For 6 crystals that contain boron, the table reports the effective electron mass and band gap. These are calculated values: Quantum ESPRESSO 7.5 was used with r2SCAN throughout. Before these calculations, all structures were relaxed with a different method, rev-vdW-DF2. Please keep in mind that the mean atomic mass follows from the formula alone and did not come out of the calculations.

| crystal | structure | mean atomic mass (u) | electron mass (mₑ) | band gap (eV) |
|---|---|---|---|---|
| AlB2N3 | Fmm2 | 15.1 | 0.64 | 3.4 |
| AlBN2 | Pmma | 16.5 | 0.46 | 2.7 |
| BN | P-6m2 | 12.4 | 0.79 | 4.9 |
| BN | P6_3/mmc | 12.4 | 0.55 | 4.2 |
| AlBN2 | P3m1 | 16.5 | 0.52 | 2.5 |
| ScB2N3 | Fmm2 | 18.1 | 0.53 | 1.1 |

Crystals with a larger band gap mostly have a larger effective electron mass as well, though not in every case. Compare AlBN2 (Pmma) with ScB2N3. Although AlBN2 (Pmma) has the larger band gap (2.7 eV, against 1.1 eV for ScB2N3), its effective electron mass of 0.46 mₑ is smaller than the 0.53 mₑ of ScB2N3. Of all crystals in the table, BN (P-6m2) has the largest effective electron mass (0.79 mₑ) and AlBN2 (Pmma) the smallest (0.46 mₑ).